The following table summarizes calculated heat capacity at 300 K, mean nearest-neighbour distance and elastic constant C44 for 12 crystals of space group I-4m2 that contain arsenic. The calculations employed PET-OMAD-S as implemented in UPET.

| crystal | isobaric heat capacity at 300 K (J/(K·mol of atoms)) | mean nearest-neighbour distance (Å) | C44 (GPa) |
|---|---|---|---|
| AlIn2Sb2As | 23.7 | 2.665 | 31.49 |
| AlIn4As5 | 23.6 | 2.587 | 34.74 |
| In3As2P | 23.5 | 2.596 | 35.82 |
| GaIn2As3 | 23.8 | 2.555 | 36.86 |
| Al2GaSb2As | 23.0 | 2.568 | 38.99 |
| Ga3Sb2As | 23.8 | 2.564 | 39.43 |
| Ga2InAs3 | 23.6 | 2.492 | 40.00 |
| GaIn2AsP2 | 23.0 | 2.483 | 40.09 |
| Al2InAs2P | 22.4 | 2.455 | 41.09 |
| Al2InAsP2 | 21.9 | 2.422 | 44.87 |
| Al2BAsP2 | 20.1 | 2.225 | 57.91 |
| GaB2SbAs2 | 20.4 | 2.208 | 73.03 |

The 8 crystals that contain indium have a mean heat capacity at 300 K of 23.2 J/(K·mol of atoms), compared with 21.8 J/(K·mol of atoms) for the remaining entries. A higher elastic constant C44 is, for the most part, accompanied by a lower heat capacity at 300 K. This tendency is not without exceptions. Although Ga3Sb2As has the higher elastic constant C44 (39.43 GPa against 34.74 GPa for AlIn4As5), its heat capacity at 300 K of 23.8 J/(K·mol of atoms) is higher than that of AlIn4As5, 23.6 J/(K·mol of atoms).